We calculated the mean nearest-neighbour distance and formation energy of 14 crystals that contain aluminium with PBEsol, using VASP, and list them in the following table. The mean atomic mass is not a calculated result but follows from the chemical formula.

| crystal | structure | mean atomic mass (u) | mean nearest-neighbour distance (Å) | formation energy (eV/atom) |
|---|---|---|---|---|
| ScAlN2 | P4/nmm | 24.99 | 2.01 | -1.65 |
| Sc3AlN4 | P2/c | 27.23 | 2.15 | -1.84 |
| AlB4P5 | Cm | 22.51 | 2.00 | -0.32 |
| BaAl9Fe2 | P6/mmm | 40.99 | 2.52 | -0.34 |
| AlBSb2 | Cm | 70.33 | 2.28 | 0.44 |
| Al2Se3 | P6_1 | 58.18 | 2.39 | -0.81 |
| MgAlSi | P4/nmm | 26.46 | 2.63 | -0.04 |
| Al3RhRu2 | P4/mmm | 64.33 | 2.57 | -0.81 |
| TiTaAl4 | Imma | 56.12 | 2.71 | -0.33 |
| Al3GaSbAs3 | Pm | 62.15 | 2.48 | -0.31 |
| Al4Ni3Cu2Ir | P3m1 | 60.33 | 2.39 | -0.38 |
| Ti5Al10Rh | P4mm | 38.25 | 2.73 | -0.49 |
| AlWN2 | P-6m2 | 59.71 | 2.11 | -0.55 |
| AlB2 | P6/mmm | 16.20 | 1.95 | -0.07 |

- Values of formation energy range from -1.84 eV/atom for Sc3AlN4 to 0.44 eV/atom for AlBSb2.
- Within these crystals, the formation energy gives little guide to the mean nearest-neighbour distance.
- A mean formation energy of -1.35 eV/atom holds for the 3 crystals that contain nitrogen, compared with -0.31 eV/atom for the remaining ones.